## Surface energy and mean nearest-neighbour distance for a set of films that contain sulfur

Values of surface energy and mean nearest-neighbour distance for 9 films that contain sulfur are given below. They were calculated with MACE at the MACE-MPA-0 level.

| crystal | crystal structure | film | surface energy (J/m²) | mean nearest-neighbour distance (Å) |
|---|---|---|---|---|
| SrS3(010) | Aea2 | 12.1 Å | 0.26 | 2.312 |
| BiS2(001) | C2/m | 22.0 Å | 0.12 | 2.431 |
| CdS(11-20) | wurtzite | 8.4 Å | 0.28 | 2.519 |
| Mg3ZnS4(11-20) | P-6m2 | 8.4 Å | 0.52 | 2.399 |
| Cd5SeS4(100) | Imm2 | 4.2 Å | 0.24 | 2.505 |
| MgZn3Se2S2(11-20) | P3m1 | 10.0 Å | 0.31 | 2.387 |
| CdSO4(100) | Pmn2_1 | 13.2 Å | 0.37 | 1.617 |
| Ni3S2(10-11) | R32 | 8.1 Å | 0.76 | 2.221 |
| MnS2(001) | Pa-3 | 5.4 Å | 0.67 | 2.250 |

Ni3S2(10-11) has the highest surface energy in the table, at 0.76 J/m². BiS2(001) has the lowest, at 0.12 J/m². The surface energy and the mean nearest-neighbour distance tend to move in opposite directions in this table. An exception: CdS(11-20) has a higher surface energy than BiS2(001) (0.28 J/m² against 0.12 J/m²), yet its mean nearest-neighbour distance of 2.519 Å is larger than the 2.431 Å of BiS2(001). The same happens for Mg3ZnS4(11-20) and SrS3(010). Of the two, Mg3ZnS4(11-20) has the higher surface energy (0.52 J/m² vs. 0.26 J/m²). Its mean nearest-neighbour distance is still larger (2.399 Å vs. 2.312 Å).